Computed values for crystals of space group P4_2/mnm: mean nearest-neighbour distance and density

For 10 crystals of space group P4_2/mnm, we collect here the mean nearest-neighbour distance and density as calculated with optB88-vdW using SIESTA. Unlike the other columns, the mean atomic mass comes from the formula alone rather than from the calculations.

```
crystal  mean atomic mass (u)  mean nearest-neighbour distance (Å)  density (g/cm³)
Se2C                    56.65                               1.7328            3.135
SiO2                    20.03                               1.7848            4.100
GeO2                    34.88                               1.9208            5.827
TiO2                    26.62                               1.9609            4.167
SnO2                    50.24                               2.1090            6.439
ZrO2                    41.07                               2.1136            5.224
CdO                     64.20                               2.1842            6.100
ZnSe                    72.18                               2.4746            4.748
MgSe                    51.64                               2.5778            3.048
CdSe                    95.69                               2.6561            5.094
```

The mean nearest-neighbour distance spans from 1.7328 Å for Se2C up to 2.6561 Å for CdSe. Looking down the table, the crystals with a higher mean atomic mass mostly show a larger mean nearest-neighbour distance as well.

Not every crystal follows this pattern. Compare Se2C and TiO2, whose mean atomic mass values are 56.65 u and 26.62 u, respectively. Although the mean atomic mass of Se2C is higher, its mean nearest-neighbour distance (1.7328 Å) is smaller than that of TiO2 (1.9609 Å). When a single element is replaced by the next heavier member of its group, the mean nearest-neighbour distance increases each time (SiO2 1.7848 Å, GeO2 1.9208 Å, SnO2 2.1090 Å).